# Table of effective hole mass and minimum direct gap for sheets that contain selenium

Ran 7 sheets that contain selenium in SIESTA with LDA. The table lists the resulting effective hole mass and minimum direct gap. Relaxation was done separately, with PBE+D3(BJ).

```
crystal            form  hole mass (mₑ)  minimum direct gap (eV)
GaSe           2 layers            1.93                    1.435
In4Se3S        2 layers            1.75                    1.102
WMoSe3S        2 layers            1.15                    1.297
WMo2Se3S3      2 layers            1.08                    1.418
WMoSeS3        3 layers            0.91                    0.944
Sn2SeS3    single layer            0.44                    1.027
Sb2Se3         4 layers            0.37                    0.805
```

The minimum direct gap of GaSe is the largest here, 1.435 eV. That of Sb2Se3 is the smallest, 0.805 eV. Sorting by minimum direct gap roughly sorts by effective hole mass too. A larger minimum direct gap mostly goes with a larger effective hole mass. Not all pairs follow. For WMo2Se3S3, minimum direct gap is 1.418 eV and effective hole mass is 1.08 mₑ. For In4Se3S, minimum direct gap is 1.102 eV and effective hole mass is 1.75 mₑ. So the larger minimum direct gap comes with the smaller effective hole mass here. Close in minimum direct gap, not in effective hole mass. GaSe: 1.435 eV and 1.93 mₑ. WMo2Se3S3: 1.418 eV and 1.08 mₑ.